**Band gap and mean nearest-neighbour distance of crystals that contain tellurium**

We calculated the band gap and mean nearest-neighbour distance of 11 crystals that contain tellurium with r2SCAN+D3(BJ) in VASP 6.6.1. The results are collected in the table below.

| crystal | structure | band gap (eV) | mean nearest-neighbour distance (Å) |
|---|---|---|---|
| TiMoTe4 | Pmn2_1 | 0.000 | 2.731 |
| Re4TeSe4S3 | Cm | 0.000 | 2.447 |
| Mo4Te5S3 | Pm | 0.000 | 2.567 |
| HfNbTe4 | P2/m | 0.000 | 2.824 |
| Hf2TeSe3 | Cm | 0.210 | 2.694 |
| In2TeSe | P-6m2 | 0.400 | 2.739 |
| GaInGe2Te6 | P312 | 0.482 | 2.613 |
| GaIn7Te4Se4 | Pm | 0.492 | 2.682 |
| Al8Te4Se3S | P3m1 | 1.253 | 2.529 |
| Al6Ga2Te3Se5 | Pm | 1.276 | 2.498 |
| TeI4 | I4_1/amd | 1.800 | 2.870 |

For these crystals, the mean nearest-neighbour distance and the band gap are not related in any obvious way.